A table of maximum gap near the Fermi level and distance to the site's neighbours for point defects in crystals that contain selenium

Using r2SCAN+D3(BJ) in the unnamed code, we calculated the maximum gap near the Fermi level and distance to the site's neighbours of 6 point defects in crystals that contain selenium, and the results are listed below.

```
crystal     crystal structure                      defect  max. gap near the Fermi level (eV)  mean distance to neighbours (Å)
WSe2                 P6_3/mmc   C-doped, cell of 24 atoms                                0.22                             2.02
SnSe2               CdI2 type  Lu-doped, cell of 27 atoms                                0.63                             2.78
Zr2Sn2SeS7               P3m1                    3.57% Br                                0.66                             2.80
Ga8Se5S3                 P3m1  Ge-doped, cell of 48 atoms                                0.68                             2.47
Ga3InTeSe3               P3m1   I-doped, cell of 32 atoms                                0.83                             2.78
AlSe                   P6_3mc  Br-doped, cell of 48 atoms                                1.21                             2.65
```

For these crystals, distance to the site's neighbours and maximum gap near the Fermi level do not follow each other in any clear way. For maximum gap near the Fermi level, the extremes are Br-doped AlSe (1.21 eV), with the largest value, and C-doped WSe2 (0.22 eV), with the smallest value.